We consider here 6 crystals of space group I4/mmm that contain oxygen, whose volume per atom, density of states near the Fermi level and density were computed with PBEsol in VASP 6.6.1 and are listed in the table that follows.

```
crystal      volume per atom (Å³)  DOS within 0.2 eV of the Fermi level (states/eV per atom)  density (g/cm³)
MgAl2O4                      9.89                                                        0.1             3.41
Zn3Ge2As2O2                 15.37                                                        0.1             6.28
ZnIn2O4                     11.88                                                        0.1             7.17
Mg2CuCl2O2                  14.70                                                        0.1             3.47
La2FeO4                     13.01                                                        0.3             7.25
Nd2NiO4                     12.43                                                        1.8             7.85
```

In most cases, the crystal with the higher density of states near the Fermi level of a given pair is also the one with the higher density. The density ranges from 3.41 g/cm³ for MgAl2O4 to 7.85 g/cm³ for Nd2NiO4.